Formation energy, volume per atom and band gap in crystals that contain strontium

Calculations with PBE in SIESTA provide the formation energy, volume per atom and band gap of the 10 crystals that contain strontium compiled below. The mean atomic mass follows from the formula alone and was not calculated.

```
crystal              mean atomic mass (u)  formation energy (eV/atom)  volume per atom (Å³)  band gap (eV)
SrTiAl2O6 (P4/mmm)                   28.5                      -2.699                 10.17           0.36
SrCaTi2O6 (Fm-3m)                    31.9                      -3.254                 11.99           1.81
Sr2Co2O5 (P4/mmm)                    41.5                      -1.930                 12.64           0.00
Sr2ZrRuO6 (P4/mcc)                   46.4                      -2.621                 13.39           0.00
BaSr2Ta3O9 (Cmmm)                    66.6                      -2.998                 13.59           0.00
BaSrZrSnO6 (P4/mmm)                  53.1                      -2.868                 14.66           1.25
Ba2SrZr3O9 (P-3m1)                   52.0                      -3.473                 14.94           3.10
Sr2ZrPbO6 (Fm-3m)                    57.0                      -2.567                 15.19           2.03
SrCaCd2O4 (P4/mmm)                   52.1                      -1.818                 15.69           0.00
Sr3Ca5 (I4/mmm)                      57.9                       0.011                 44.20           0.00
```

The smallest volume per atom in the table is that of SrTiAl2O6 (10.17 Å³), and the largest volume per atom is that of Sr3Ca5 (44.20 Å³). Across the table, mean atomic mass and volume per atom tend to increase together: crystals with a higher mean atomic mass mostly have a larger volume per atom. BaSr2Ta3O9 and SrCaCd2O4 depart from this tendency. BaSr2Ta3O9 has the higher mean atomic mass (66.6 u against 52.1 u), yet its volume per atom (13.59 Å³) is smaller than that of SrCaCd2O4 (15.69 Å³). A mean volume per atom of 23.96 Å³ is found for the 3 crystals that contain calcium, against 13.51 Å³ for the rest.